For 17 silicon-doped crystals, we calculated distance to the site's neighbours, change in volume per atom and substitution energy with PET-MAD-S 1.6 as implemented in UPET, and the results are collected below.

| crystal | crystal structure | defect | mean distance to neighbours (Å) | change in volume (%) | substitution energy (eV) |
|---|---|---|---|---|---|
| Ti2Al9W | P4/mmm | Si-doped, cell of 24 atoms | 2.792 | -0.72 | 0.38 |
| Sn4As3 | R-3m | Si-doped, cell of 28 atoms | 2.823 | -0.91 | 0.91 |
| Sc3AlN4 | I4/mmm | Si-doped, cell of 32 atoms | 2.156 | 1.13 | 1.66 |
| Ga3SbAsP | P3m1 | Si-doped, cell of 24 atoms | 2.373 | -2.59 | 0.40 |
| Ga2InAs2P | Imm2 | Si-doped, cell of 30 atoms | 2.448 | 0.52 | 1.51 |
| ZnSnAs2 | I-42d | Si-doped, cell of 32 atoms | 2.419 | -1.96 | 0.13 |
| Ga4SbAs3 | R3m | Si-doped, cell of 32 atoms | 2.396 | -0.47 | 1.08 |
| HgP4 | P2_1/c | Si-doped, cell of 30 atoms | 2.249 | -0.34 | 0.32 |
| YAl2Ge2 | P-3m1 | Si-doped, cell of 30 atoms | 2.511 | -0.32 | 0.20 |
| Cu3SbSe4 | I-42m | Si-doped, cell of 32 atoms | 2.325 | -2.54 | -1.11 |
| Al3Ga2P5 | Imm2 | Si-doped, cell of 30 atoms | 2.285 | -0.79 | 0.70 |
| GaN | zinc blende | Si-doped, cell of 32 atoms | 1.784 | -1.41 | -1.52 |
| AlGa3SbAsP2 | Aem2 | Si-doped, cell of 32 atoms | 2.353 | -0.52 | 1.53 |
| AlN | P6_3/mmc | Si-doped, cell of 32 atoms | 1.888 | -0.25 | 1.49 |
| YSc2InN4 | I-4m2 | Si-doped, cell of 32 atoms | 2.213 | -0.84 | -0.41 |
| AlGaIn2N4 | I-4 | Si-doped, cell of 32 atoms | 1.818 | -3.28 | -2.11 |
| Al10WMo | P312 | Si-doped, cell of 36 atoms | 2.754 | -0.48 | 0.49 |

The substitution energy and the change in volume per atom move in the same direction for most of these crystals, with a higher substitution energy generally meaning a larger change in volume per atom. The tendency does not hold for Si-doped Sn4As3 and Si-doped YAl2Ge2. The substitution energy is 0.91 eV for Si-doped Sn4As3 and 0.20 eV for Si-doped YAl2Ge2, while the change in volume per atom is -0.91 % and -0.32 % respectively, so the change in volume per atom of Si-doped Sn4As3 is smaller. The same thing happens with Si-doped Ga3SbAsP and Si-doped YSc2InN4. Here Si-doped Ga3SbAsP has the higher substitution energy, 0.40 eV against -0.41 eV, yet its change in volume per atom is smaller: -2.59 % for Si-doped Ga3SbAsP and -0.84 % for Si-doped YSc2InN4. For the substitution energy, the extremes are Si-doped Sc3AlN4 (1.66 eV) and Si-doped AlGaIn2N4 (-2.11 eV).

The defect energies assume atoms are exchanged with the pure elements, and the defects carry no charge.